## Computed density and volume per atom for a set of crystals of two elements

Calculations with MACE-MPA-0 in MACE 0.3.16 supply the density and volume per atom of the 16 crystals of two elements gathered in the following table.

| crystal | structure | density (g/cm³) | volume per atom (Å³) |
|---|---|---|---|
| CuPt8 | I4/mmm | 19.6 | 15.3 |
| HgPt | P4/mmm | 18.2 | 18.1 |
| CuIr | P-3m1 | 15.8 | 13.5 |
| CaPt2 | cubic Laves | 12.5 | 19.0 |
| HfSe | NiAs type | 11.0 | 19.4 |
| AgRu | Pmma | 11.0 | 15.8 |
| NiMo2 | P-3m1 | 9.6 | 14.5 |
| Ga2Ru | Fddd | 9.2 | 14.4 |
| InCo | R-3m | 8.8 | 16.3 |
| In7Pd3 | Im-3m | 8.4 | 22.2 |
| Hf3Al5 | Pmmm | 7.8 | 17.9 |
| LaIn2 | Imma | 7.1 | 28.6 |
| WO3 | Pbcn | 6.7 | 14.4 |
| PbSe2 | Pbcn | 6.4 | 31.4 |
| Sc2O3 | Fdd2 | 4.0 | 11.3 |
| SnS2 | P6_222 | 2.7 | 37.5 |

No clear connection between the volume per atom and the density appears in these data. Density equals the mean atomic mass divided by the volume per atom. With mass in u and volume in Å³, multiplying by 1.6605 gives the density in g/cm³.

With 19.6 g/cm³, CuPt8 has the highest density in the table, and SnS2 has the lowest, at 2.7 g/cm³. On average, the density is 16.8 g/cm³ for the 3 crystals that contain platinum, against 8.3 g/cm³ for the rest. For HgPt and Hf3Al5, the volume per atom is close (18.1 Å³ and 17.9 Å³), whereas the density is not (18.2 g/cm³ and 7.8 g/cm³).